Every value in the table below is a calculated one: the unnamed code was used with r2SCANh to obtain the minimum direct gap and electron affinity of 8 films that contain oxygen. Before these calculations, the structures had been relaxed with another method, PBEsol.

| crystal | crystal structure | film | minimum direct gap (eV) | electron affinity (eV) |
|---|---|---|---|---|
| InCuO2(11-20) | R-3m | 8.3 Å | 1.18 | 3.7 |
| Cs2CuAuO2(010) | C2/m | 5.8 Å | 1.80 | 0.6 |
| GaInO3(001) | C2/m | 17.7 Å | 1.91 | 5.4 |
| HfSiO4(010) | Cmmm | 13.0 Å | 3.00 | 5.1 |
| HfCdO3(11-20) | R3c | 8.3 Å | 3.53 | 3.5 |
| VTlO3(010) | Pbcm | 16.4 Å | 3.69 | 4.0 |
| La3YO6(11-20) | P3m1 | 7.7 Å | 3.95 | 0.8 |
| Mg3ZnO4(110) | P4/mmm | 10.6 Å | 4.40 | 1.6 |

Of all the crystals in the table, Mg3ZnO4(110) has the largest minimum direct gap, at 4.40 eV, and InCuO2(11-20) the smallest minimum direct gap, at 1.18 eV. The electron affinity and the minimum direct gap seem to vary independently in this set of crystals, with no clear pattern linking them.